# A comparison of change in volume per atom, density of states near the Fermi level and distance to the site's neighbours for point defects in crystals that contain tellurium

The 8 point defects in crystals that contain tellurium in the table below are compared by their change in volume per atom, density of states near the Fermi level and distance to the site's neighbours, which were computed with VASP 6.6.1 at the r2SCAN+D3(BJ) level.

\begin{tabular}{lrrrrr}
\hline
crystal & crystal structure & defect & change in volume (\%) & DOS within 0.4 eV of the Fermi level (states/eV per atom) & mean distance to neighbours (Å) \\
\hline
WMoTe4 & Pmn2\_1 & 12.5\% As & -3.85 & 0.32 & 2.64 \\
ZrHfTeSe3 & P3m1 & As-doped, cell of 24 atoms & -1.98 & 0.19 & 2.65 \\
ZrPtTeSe3 & P3m1 & Bi-doped, cell of 24 atoms & -0.80 & 0.34 & 2.74 \\
CuTe & Pmmn & 25\% Bi & -0.35 & 0.34 & 2.77 \\
MoTe2 & P2\_1/m & 6.25\% Bi & -1.13 & 0.32 & 2.83 \\
TiMo3Te8 & Pm & 12.5\% Bi & 0.79 & 0.51 & 2.91 \\
Sn2Te2SeS & P3m1 & 25\% Bi & 0.73 & 0.33 & 2.91 \\
HfTe2 & CdI2 type & La-doped, cell of 27 atoms & 3.30 & 0.20 & 3.11 \\
\hline
\end{tabular}

Of all the crystals in the table, La-doped HfTe2 has the largest distance to the site's neighbours at 3.11 Å, while WMoTe4 with 12.5% As has the smallest distance to the site's neighbours at 2.64 Å. In most cases, the crystals with a larger change in volume per atom are also the ones whose distance to the site's neighbours is larger, so the two properties tend to rise together. Not all crystals fit this pattern, as the case of Bi-doped ZrPtTeSe3 and MoTe2 with 6.25% Bi shows: the change in volume per atom of Bi-doped ZrPtTeSe3 is larger (−0.80 % against −1.13 %), while its distance to the site's neighbours is smaller (2.74 Å against 2.83 Å).